Below are 10 crystals that contain platinum. Their density and volume per atom were computed at the MACE-MPA-0 level with MACE 0.3.16. The mean atomic masses require no calculation. They are taken from the formulas.

```
crystal               density (g/cm³)  mean atomic mass (u)  volume per atom (Å³)
LiPt2Sn (P6_3/mmc)               11.8                128.95                18.174
Li2PtSb (F-43m)                   8.7                 82.68                15.861
Pt4SiGe (P-6m2)                  15.9                146.84                15.295
Al3Pt4Ge (R3)                    13.0                116.74                14.931
Ni2PdPtSiGe3 (Pm)                 9.3                 83.11                14.825
Ti2NiPtSi4 (Pm)                   6.5                 57.73                14.729
Fe2Ni2PdPt (P2/m)                11.1                 88.43                13.182
CoNi6PtSi8 (Pm)                   6.9                 51.93                12.432
Fe2Co2NiPt (P4/mmm)              10.9                 80.55                12.217
Fe2Co6Ni6PdPt (I4mm)              9.9                 69.93                11.762
```

A tendency appears when we sort by the mean atomic mass. As the mean atomic mass becomes higher, the volume per atom mostly becomes larger. An example against the trend is Al3Pt4Ge compared with Li2PtSb. With 116.74 u against 82.68 u, Al3Pt4Ge has the higher mean atomic mass. Its volume per atom, however, is smaller: 14.931 Å³ against 15.861 Å³. We find the same kind of exception for Fe2Co2NiPt and Ti2NiPtSi4. Here Fe2Co2NiPt has the higher mean atomic mass, 80.55 u compared with 57.73 u. Its volume per atom should then follow the tendency. Instead, the volume per atom of Fe2Co2NiPt is smaller, at 12.217 Å³ compared with 14.729 Å³ for Ti2NiPtSi4.